# Films with (11-20) faces, with calculated surface energy and minimum direct gap

Each row holds one of 9 films with (11-20) faces. The columns give the surface energy and minimum direct gap, calculated with PBEsol in Quantum ESPRESSO.

```
crystal,crystal structure,film,surface energy (J/m²),minimum direct gap (eV)
BeO(11-20),wurtzite,8.1 Å,1.6,6.0
AlGaO3(11-20),R-3,7.3 Å,1.8,2.4
Sn2TeS(11-20),R-3m,8.5 Å,0.3,0.7
MgZnPI(11-20),P3m1,6.4 Å,0.4,1.7
ZnAlAsSe(11-20),R3m,6.0 Å,0.6,1.0
ZnCdNCl(11-20),R3m,5.2 Å,0.5,1.0
BaHfN2(11-20),R3m,3.6 Å,0.6,1.0
Ga2SbP(11-20),P3m1,4.1 Å,0.4,1.5
LiGaO2(11-20),R-3m,5.8 Å,1.6,2.6
```

The highest surface energy in the table belongs to AlGaO3(11-20), at 1.8 J/m². The lowest belongs to Sn2TeS(11-20), at 0.3 J/m². In most cases, the crystal with the larger minimum direct gap also has the higher surface energy. Some pairs break this pattern. MgZnPI(11-20) and ZnAlAsSe(11-20) go against this tendency. MgZnPI(11-20) has the larger minimum direct gap of the two (1.7 eV against 1.0 eV). Yet its surface energy is lower (0.4 J/m² against 0.6 J/m²). Ga2SbP(11-20) and BaHfN2(11-20) form one more exception. With 1.5 eV, Ga2SbP(11-20) has a larger minimum direct gap than BaHfN2(11-20) with 1.0 eV. Even so, Ga2SbP(11-20) has a lower surface energy, at 0.4 J/m² against 0.6 J/m². The mean surface energy is 1.7 J/m² for the 3 crystals that contain oxygen. It is 0.5 J/m² for the remaining crystals.